### Calculated gap between filled and empty levels and substitution energy of tellurium-doped crystals that contain selenium

This table gives the gap between filled and empty levels and substitution energy for 8 tellurium-doped crystals that contain selenium. The values come from calculations with r2SCAN, done in VASP.

```
crystal	crystal structure	defect	gap between filled and empty levels (eV)	substitution energy (eV)
Cd2SeS	P3m1	Te-doped, cell of 36 atoms	0.86	0.6
Ga2Se2S	Imm2	Te-doped, cell of 45 atoms	1.79	0.7
Rb5CuSe3	P-62m	Te-doped, cell of 27 atoms	0.65	0.2
CdHg2Se2S	Cmc2_1	Te-doped, cell of 36 atoms	0.03	0.4
Cd4Se3S	P3m1	Te-doped, cell of 32 atoms	0.99	0.5
CdSe	rock salt	Te-doped, cell of 54 atoms	0.00	0.7
MgHgSe2	P6_3mc	Te-doped, cell of 32 atoms	0.61	0.7
ScZrAgSe4	Imma	Te-doped, cell of 56 atoms	0.48	0.9
```

Knowing the gap between filled and empty levels of a crystal here says little about its substitution energy. Of all crystals in the table, Te-doped ScZrAgSe4 has the highest substitution energy, at 0.9 eV. The lowest substitution energy belongs to Te-doped Rb5CuSe3, at 0.2 eV. The pure elements serve as the source and sink of atoms. The defects themselves are neutral.